## Table of maximum atomic spin moment, Fermi velocity and degree of spin polarisation near the Fermi level for crystals that contain aluminium

Below are the maximum atomic spin moment, Fermi velocity and degree of spin polarisation near the Fermi level for 6 crystals that contain aluminium. All values were calculated with TM using VASP.

| crystal | max. spin moment of an atom (μB) | mean Fermi velocity (×10⁵ m/s) | degree of spin polarisation (%) |
|---|---|---|---|
| MnAlCu2 (Heusler) | 3.438 | 7.66 | 1.07 |
| MnAlNi2 (Heusler) | 3.398 | 4.22 | 39.32 |
| NbAlCo2 (Heusler) | 1.062 | 3.94 | 99.57 |
| MnAl (CsCl type) | 1.900 | 2.78 | 82.80 |
| AlFe3 (Fm-3m) | 2.339 | 2.58 | 50.34 |
| MnAlCo2 (Heusler) | 2.608 | 1.65 | 86.00 |

For the degree of spin polarisation near the Fermi level, the extremes are NbAlCo2 at 99.57 % and MnAlCu2 at 1.07 %. On the whole, the degree of spin polarisation near the Fermi level is lower where the maximum atomic spin moment is larger. The tendency does not hold for MnAlCo2 and MnAl: MnAlCo2 has the larger maximum atomic spin moment, 2.608 μB against 1.900 μB, but a higher degree of spin polarisation near the Fermi level, 86.00 % against 82.80 %.